# Point defects in crystals that contain carbon: computed change in volume per atom, maximum gap near the Fermi level and distance to the site's neighbours

The table lists change in volume per atom, maximum gap near the Fermi level and distance to the site's neighbours for 9 point defects in crystals that contain carbon, calculated at the r2SCAN level with VASP 6.6.1.

| crystal | crystal structure | defect | change in volume (%) | max. gap near the Fermi level (eV) | mean distance to neighbours (Å) |
|---|---|---|---|---|---|
| Na2MgC2O6 | R-3 | Hg-doped, cell of 44 atoms | 3.195 | 2.747 | 2.6664 |
| TiSiC2 | R3m | 3.85% P | 2.132 | 1.494 | 2.2734 |
| Ca2SiCO6 | R32 | Mg-doped, cell of 40 atoms | −3.156 | 4.518 | 2.1682 |
| SiGe3C4 | Cm | 16.7% Sb | 2.186 | 2.389 | 2.1309 |
| SiC | wurtzite | Au-doped, cell of 72 atoms | 1.305 | 1.168 | 2.1301 |
| Hf2Si3C5 | P3m1 | Zr-doped, cell of 40 atoms | 0.202 | 1.456 | 2.1199 |
| Si5SnC6 | Cm | B-doped, cell of 36 atoms | −1.623 | 2.329 | 1.8016 |
| CaCN2 | R-3m | B-doped, cell of 32 atoms | 0.356 | 3.772 | 1.3288 |
| CaC2 | C2/c | 25% N | −6.023 | 1.946 | 1.2182 |

The change in volume per atom ranges from −6.023 % for CaC2 with 25% N to 3.195 % for Hg-doped Na2MgC2O6. In general, the distance to the site's neighbours is larger where the change in volume per atom is larger. Compare B-doped CaCN2 with Mg-doped Ca2SiCO6: the change in volume per atom is 0.356 % against −3.156 %, while the distance to the site's neighbours is 1.3288 Å against 2.1682 Å, so the distance to the site's neighbours of B-doped CaCN2 is smaller despite its larger change in volume per atom. The 3 crystals that contain calcium have a mean change in volume per atom of −2.941 %, the others one of 1.233 %.